## Computed volume per atom and density of selected crystals of the CdI2 type

This table gives the volume per atom and density of 12 crystals of the CdI2 type, as obtained from r2SCAN calculations carried out in VASP 6.6.1.

```
crystal	volume per atom (Å³)	density (g/cm³)
ZrS2	23.9	3.6
TaSe2	23.5	8.0
Zr2S	20.3	5.8
Sn2O	19.7	7.1
TiS2	20.2	3.1
CdI2	38.2	5.3
ZrSe2	26.9	5.1
TiTe2	28.3	5.9
SnS2	24.3	4.2
HfS2	23.4	5.7
SnO2	13.8	6.1
TiSe2	23.1	4.9
```

The volume per atom ranges from 13.8 Å³ for SnO2 to 38.2 Å³ for CdI2. For these crystals, the density and the volume per atom appear to vary independently of each other. The density of a crystal is its mean atomic mass divided by its volume per atom. With the mass in u and the volume in Å³, multiplying by 1.6605 gives the density in g/cm³. Consider TiS2 20.2 Å³, TiSe2 23.1 Å³, TiTe2 28.3 Å³. Here one element is exchanged for the one below it in the same group, and each exchange raises the volume per atom. Averaged over the 3 crystals that contain tin, the volume per atom is 19.3 Å³. For the others, the mean is 25.3 Å³.